### Calculated volume per atom and bulk modulus for crystals that contain phosphorus

Using UPET with PET-OMAD-S, the volume per atom and bulk modulus were calculated for 13 crystals that contain phosphorus. The table shows the results.

```
crystal,structure,volume per atom (Å³),bulk modulus (GPa)
In4Sb3P,Cm,32.08,45.8
In6Sb4AsP,P3m1,31.90,45.7
AlIn4P5,I-4,24.29,68.1
Al6SbAs4P,Cm,23.38,66.1
Al3Ga2As2P3,Cm,21.29,74.7
Al3AsP2,P3m1,21.24,77.9
Al2Ga3InP6,P1,21.04,77.4
ZnCd3P8,C222,20.79,53.2
Al3Ga3P5N,Pmm2,18.57,90.4
SrCaRu4P4,Cmmm,16.70,80.9
Zr6PC2N,R3,15.93,156.0
WMoAs2P2,Cm,15.62,168.9
Ta3Nb3PN5,C2,11.54,285.4
```

A larger volume per atom mostly goes with a lower bulk modulus in this table. The tendency does not hold for Al3Ga2As2P3 and ZnCd3P8: Al3Ga2As2P3 has the larger volume per atom, 21.29 Å³ against 20.79 Å³, but a higher bulk modulus, 74.7 GPa against 53.2 GPa. The bulk modulus ranges from 45.7 GPa for In6Sb4AsP to 285.4 GPa for Ta3Nb3PN5.

These results say nothing about whether every crystal listed can actually be made. Some are known only on paper.